Elastic constant C11, bulk modulus and elastic constant C44 of crystals that contain scandium

In the table that follows, each of 7 crystals that contain scandium is listed with its elastic constant C11, bulk modulus and elastic constant C44, as calculated in VASP 6.6.1 with PBEsol.

```
crystal    structure  C11 (GPa)  bulk modulus (GPa)  C44 (GPa)
ScAlSb2       P4/mmm      105.5                67.1         10
LiSc2Rh      Heusler      148.1                92.8         29
ScGaAg2      Heusler      110.5               105.6         55
ScGa2BiO6         R3      286.8               153.5         59
ScPd2Sn      Heusler      159.5               142.3         68
YScAlInO6         R3      321.4               167.3         83
Sc3AlC         Pm-3m      234.2               106.4         83
```

The bulk modulus ranges from 67.1 GPa for ScAlSb2 up to 167.3 GPa for YScAlInO6. There is a general tendency for the bulk modulus to be higher in crystals whose elastic constant C11 is higher, even if not every pair follows it. One exception is LiSc2Rh compared with ScGaAg2. Its elastic constant C11 of 148.1 GPa exceeds the 110.5 GPa of ScGaAg2, while its bulk modulus of 92.8 GPa is lower than the 105.6 GPa of ScGaAg2.